# Values of band gap and effective electron mass in crystals of space group Pm

The band gap and effective electron mass in this table rest on calculations with revPBE in GPAW 26.7.0 and cover 7 crystals of space group Pm. The crystal structures come from an earlier relaxation with a different method, PBEsol. The formula gives the mean atomic mass directly. It is not an outcome of the calculations. These calculations say nothing about whether every crystal listed here can be made, and some are known only on paper.

| crystal | band gap (eV) | mean atomic mass (u) | electron mass (mₑ) |
|---|---|---|---|
| Ga6SbAsP4 | 0.611 | 61.58 | 0.094 |
| SiGe3Sn2N8 | 1.498 | 42.53 | 0.236 |
| CdGeH2O4 | 1.354 | 31.38 | 0.264 |
| B6Sb2AsP3 | 0.574 | 39.69 | 0.299 |
| ScAl2GaN4 | 3.307 | 28.08 | 0.319 |
| Si4GeSnN8 | 2.830 | 29.70 | 0.451 |
| HfSi4GeN8 | 2.869 | 33.97 | 0.582 |

No crystal here exceeds ScAl2GaN4 in band gap (3.307 eV), and none falls below B6Sb2AsP3 (0.574 eV). Crystals with a higher mean atomic mass tend to have a smaller band gap, though not in every case. Against the trend, the band gap of Ga6SbAsP4 is larger than that of B6Sb2AsP3, 0.611 eV against 0.574 eV, although its mean atomic mass is higher, 61.58 u against 39.69 u. Averaged over the 4 crystals that contain nitrogen, the band gap is 2.626 eV. The remaining crystals average 0.846 eV.